The table below lists the formation energies of 6 crystals of four elements, calculated with PBEsol in SIESTA. The mean atomic mass is obtained from the composition and does not depend on the calculations.

```
crystal             mean atomic mass (u)  formation energy (eV/atom)
GaIn2TlTe6 (P-6m2)                 126.9                        0.03
Al4Ga5InSb10 (Pm)                   89.4                       -0.11
Zr4Hf2CS5 (P3m1)                    74.5                       -1.54
NaScHf2O6 (I-42m)                   52.1                       -3.28
ZrHf2SiO8 (I-4m2)                   50.4                       -3.35
V4AsPC2 (P-3m1)                     41.7                       -0.72
```

Of the crystals in the table, GaIn2TlTe6 has the highest formation energy at 0.03 eV/atom, and ZrHf2SiO8 the lowest at -3.35 eV/atom. There is a general tendency for the formation energy to be higher in crystals with a higher mean atomic mass. The tendency does not hold for NaScHf2O6 and V4AsPC2: with 52.1 u the mean atomic mass of NaScHf2O6 is higher than the 41.7 u of V4AsPC2, while the formation energy of NaScHf2O6, -3.28 eV/atom, is lower than that of V4AsPC2, -0.72 eV/atom. The 3 crystals that contain hafnium have a mean formation energy of -2.72 eV/atom, compared with -0.27 eV/atom for the remaining ones.